The table below lists effective electron mass, minimum direct gap and volume per atom for 6 crystals that contain copper, calculated with r2SCAN+rVV10 in the unnamed code.

\begin{tabular}{lrrrr}
\hline
crystal & structure & electron mass (mₑ) & minimum direct gap (eV) & volume per atom (Å³) \\
\hline
CuCNO & Cm & 1.35 & 2.82 & 12.49 \\
ScIn2Cu3O6 & C2/m & 0.62 & 1.41 & 13.26 \\
InCuO2 & R-3m & 0.51 & 1.20 & 13.53 \\
NaTaNbCuO6 & R3 & 0.96 & 1.01 & 11.28 \\
Cu2GeTeS2 & Imm2 & 0.25 & 0.51 & 20.57 \\
Cu2GeSe2S & Cmc2\_1 & 0.07 & 0.34 & 20.11 \\
\hline
\end{tabular}

- The volume per atom ranges from 11.28 Å³ for NaTaNbCuO6 to 20.57 Å³ for Cu2GeTeS2.
- A larger effective electron mass mostly goes together with a smaller volume per atom in this table.
- Compared with NaTaNbCuO6, CuCNO has a larger effective electron mass, 1.35 mₑ against 0.96 mₑ. Its volume per atom, however, is larger: 12.49 Å³ against 11.28 Å³.